Table of mean nearest-neighbour distance, surface energy, ionisation energy and minimum direct gap for films with (110) faces

Below are 20 films with (110) faces. The mean nearest-neighbour distance, surface energy, ionisation energy and minimum direct gap in the table come from r2SCAN calculations run in the unnamed plane-wave code.

```
crystal	crystal structure	film	mean nearest-neighbour distance (Å)	surface energy (J/m²)	ionisation energy (eV)	minimum direct gap (eV)
In2AsP(110)	I-42d	4.3 Å	2.52	0.52	5.465	2.06
HfO2(110)	P2_1/c	7.2 Å	2.01	1.54	6.294	4.53
YTaO4(110)	C2/c	14.2 Å	1.96	1.24	5.512	4.51
CuBSe2(110)	I-42d	5.6 Å	2.09	0.30	5.529	1.01
Sr2ZnAsP(110)	Cmc2_1	8.2 Å	2.59	0.89	3.046	1.44
LuVO4(110)	I4_1/amd	7.5 Å	1.79	0.97	7.874	3.02
Ag2O3(110)	Fdd2	16.2 Å	1.98	1.59	6.370	0.23
InAgSe2(110)	I-42d	12.9 Å	2.58	0.35	5.834	1.18
AgCl(110)	rock salt	9.6 Å	2.70	0.41	5.785	1.52
ScTaO4(110)	P2/c	7.3 Å	1.88	1.52	6.998	3.99
CdGeAs2(110)	I-42d	12.6 Å	2.47	0.58	5.230	1.00
AlN(110)	zinc blende	4.6 Å	1.82	2.61	5.302	2.72
GeO2(110)	rutile	9.4 Å	1.84	1.27	8.007	2.07
SrCl2(110)	fluorite	22.0 Å	2.98	0.33	6.466	5.36
Pb2SeS(110)	P2/m	11.0 Å	2.80	0.41	4.948	0.99
SnSeS(110)	Imma	10.6 Å	2.57	0.33	6.051	0.85
BAs(110)	zinc blende	15.2 Å	2.05	1.60	5.275	1.74
HgTe(110)	zinc blende	6.9 Å	2.79	0.17	5.078	0.99
GaN(110)	zinc blende	4.9 Å	1.87	2.10	5.717	2.05
BeO(110)	P4_2/mnm	11.4 Å	1.58	1.62	7.450	6.12
```

Of all entries, SrCl2(110) has the largest mean nearest-neighbour distance (2.98 Å), while the mean nearest-neighbour distance of BeO(110) is smallest (1.58 Å). There is a tendency for the surface energy to be lower where the mean nearest-neighbour distance is larger. An exception to this is BAs(110) compared with LuVO4(110). Its mean nearest-neighbour distance is larger (2.05 Å against 1.79 Å), and still its surface energy (1.60 J/m²) is higher than that of LuVO4(110) (0.97 J/m²). The same happens with Sr2ZnAsP(110) and CuBSe2(110). Although Sr2ZnAsP(110) has the larger mean nearest-neighbour distance, 2.59 Å against 2.09 Å, its surface energy of 0.89 J/m² is higher than that of CuBSe2(110), which is 0.30 J/m². A close match in mean nearest-neighbour distance does not mean a close surface energy. LuVO4(110) and AlN(110) have 1.79 Å and 1.82 Å, but 0.97 J/m² and 2.61 J/m².